The following table gathers 18 films that contain nitrogen. For each of them, the mean nearest-neighbour distance and surface energy were obtained by calculation with PBEsol in VASP 6.6.1.

| crystal | crystal structure | film | mean nearest-neighbour distance (Å) | surface energy (J/m²) |
|---|---|---|---|---|
| Hf2TiCN2(11-20) | P3m1 | 6.3 Å | 2.073 | 3.333 |
| ZrNbCN(11-20) | R3m | 8.0 Å | 2.120 | 3.063 |
| Si3N4(0001) | P6_3/m | 4.4 Å | 1.671 | 3.055 |
| Sc2GaN3(10-10) | P-3m1 | 8.1 Å | 2.018 | 2.859 |
| BN(10-10) | wurtzite | 13.2 Å | 1.518 | 2.297 |
| Ti2Mo2CN(010) | Imm2 | 4.2 Å | 2.036 | 2.168 |
| Ti2CN(110) | P4/mmm | 4.2 Å | 2.061 | 1.808 |
| Zr2TaC2N(001) | I4/mmm | 6.8 Å | 2.189 | 1.802 |
| Nb2CN(010) | Pmmn | 6.6 Å | 2.131 | 1.626 |
| Ti2VC2N(110) | I4mm | 6.3 Å | 2.038 | 1.572 |
| AlIn3N4(11-20) | P3m1 | 5.1 Å | 1.998 | 1.509 |
| TaNb4N5(001) | I4/m | 4.3 Å | 2.147 | 1.337 |
| Sc3In2N5(110) | I4/mmm | 6.8 Å | 2.210 | 1.102 |
| HgSnN2(11-20) | R3m | 5.4 Å | 2.027 | 0.914 |
| AlB3P2N2(010) | Cm | 7.6 Å | 1.670 | 0.716 |
| ZnCdNF(11-20) | P3m1 | 10.2 Å | 2.045 | 0.648 |
| Sr3GaN3(0001) | P6_3/m | 10.7 Å | 2.183 | 0.564 |
| Cu2NCl(100) | C2 | 4.7 Å | 1.955 | 0.365 |

In this set of crystals, knowing the mean nearest-neighbour distance tells us little about the surface energy. The two show no clear connection. Of all the crystals in the table, Hf2TiCN2(11-20) has the highest surface energy, 3.333 J/m², and Cu2NCl(100) the lowest, 0.365 J/m².